# Results on ionisation energy, band gap and electron affinity for sheets that contain tin

For 9 sheets that contain tin, the ionisation energy, band gap and electron affinity have been calculated with r2SCAN+rVV10, using VASP 6.6.1. The results are collected in the table below. All calculations start from structures that had previously been relaxed with PBE+D3(BJ).

```
crystal                    form  ionisation energy (eV)  band gap (eV)  electron affinity (eV)
ZrSnS4                 4 layers                     6.8           0.31                     6.5
GeSnSe4                2 layers                     6.0           0.36                     5.7
GeSn2Se6               2 layers                     6.1           0.49                     5.6
SnSe2                  3 layers                     6.2           0.90                     5.3
GeSnS4                 3 layers                     6.8           1.10                     5.7
Pt2SnSe6           single layer                     5.7           1.21                     4.5
PtSnS4                 3 layers                     6.2           1.25                     5.0
MgSn2O3                2 layers                     4.8           1.58                     3.2
SnS2      turned 180°, S over S                     7.1           1.73                     5.3
```

A larger electron affinity is, for the most part, accompanied by a smaller band gap. SnS2 and Pt2SnSe6 form an exception: the larger electron affinity belongs to SnS2 (5.3 eV, compared with 4.5 eV), whereas its band gap (1.73 eV) is larger than that of Pt2SnSe6 (1.21 eV).